For 13 films with (11-20) faces we collect here the minimum direct gap and ionisation energy, obtained from calculations with PBEsol in SIESTA. These calculations start from structures previously relaxed with r2SCAN.

| crystal | crystal structure | film | minimum direct gap (eV) | ionisation energy (eV) |
|---|---|---|---|---|
| SiC(11-20) | wurtzite | 4.6 Å, H-capped | 3.580 | 5.471 |
| GaInAsN(11-20) | P3m1 | 5.6 Å | 0.719 | 5.103 |
| BaHfAs2(11-20) | R-3m | 4.0 Å | 0.955 | 3.619 |
| Al2In2P3N(11-20) | P3m1 | 7.7 Å | 1.201 | 5.332 |
| MgZnO2(11-20) | R3m | 8.1 Å | 2.157 | 5.369 |
| Si2Ge3Sn(11-20) | P3m1 | 6.1 Å, H-capped | 1.521 | 4.635 |
| Al4Sb3As(11-20) | R3m | 4.3 Å | 1.737 | 5.183 |
| ScInN2(11-20) | P3m1 | 7.1 Å | 1.523 | 4.388 |
| Si3C(11-20) | P3m1 | 6.7 Å | 0.536 | 4.602 |
| Al3GaBiAs3(11-20) | R3m | 8.3 Å | 1.133 | 4.730 |
| ZnSe(11-20) | wurtzite | 8.1 Å | 2.421 | 6.015 |
| Ga2PN(11-20) | P3m1 | 3.5 Å | 2.248 | 5.336 |
| In5P3N2(11-20) | R3m | 7.8 Å | 0.755 | 5.096 |

The minimum direct gap and the ionisation energy broadly go together: where the minimum direct gap is larger, the ionisation energy is usually higher as well. The tendency breaks down for ScInN2(11-20) and GaInAsN(11-20): ScInN2(11-20) has the larger minimum direct gap of the two (1.523 eV against 0.719 eV), yet its ionisation energy (4.388 eV) is lower than that of GaInAsN(11-20) (5.103 eV).

Of the crystals in the table, SiC(11-20) has the largest minimum direct gap, at 3.580 eV, and Si3C(11-20) the smallest, at 0.536 eV. A useful split is between the 4 crystals that contain indium and the others. The mean minimum direct gap is 1.050 eV for the former and 1.810 eV for the latter.